Calculated formation energy, bulk modulus and maximum zone-centre phonon frequency without LO shift of crystals that contain indium

VASP was used with PBE to calculate the formation energy, bulk modulus and maximum zone-centre phonon frequency without LO shift of the 7 crystals that contain indium tabulated below.

```
crystal     structure  formation energy (eV/atom)  bulk modulus (GPa)  max. phonon at Γ, no LO shift (cm⁻¹)
GaIn3As3N          Pm                       -0.09               61.36                                 458.3
GaIn2As3        I-4m2                       -0.26               51.73                                 231.3
Ga2In3As4P       Imm2                       -0.26               54.72                                 307.8
AlIn2As2P       I-4m2                       -0.31               58.04                                 345.4
Ga4InAs5         Imm2                       -0.32               57.67                                 249.3
AlGa2In2P5        R3m                       -0.35               69.07                                 434.5
In2SiGeO7          Cm                       -1.93              129.95                                1040.8
```

Sorting the table by bulk modulus shows that the maximum zone-centre phonon frequency without LO shift is mostly higher where the bulk modulus is higher, though not in every case. One counter-example is Ga4InAs5, whose bulk modulus of 57.67 GPa is higher than the 54.72 GPa of Ga2In3As4P. Even so, its maximum zone-centre phonon frequency without LO shift is lower, at 249.3 cm⁻¹ compared with 307.8 cm⁻¹. In2SiGeO7 has the highest bulk modulus of all entries, at 129.95 GPa. At the other end is GaIn2As3, with 51.73 GPa.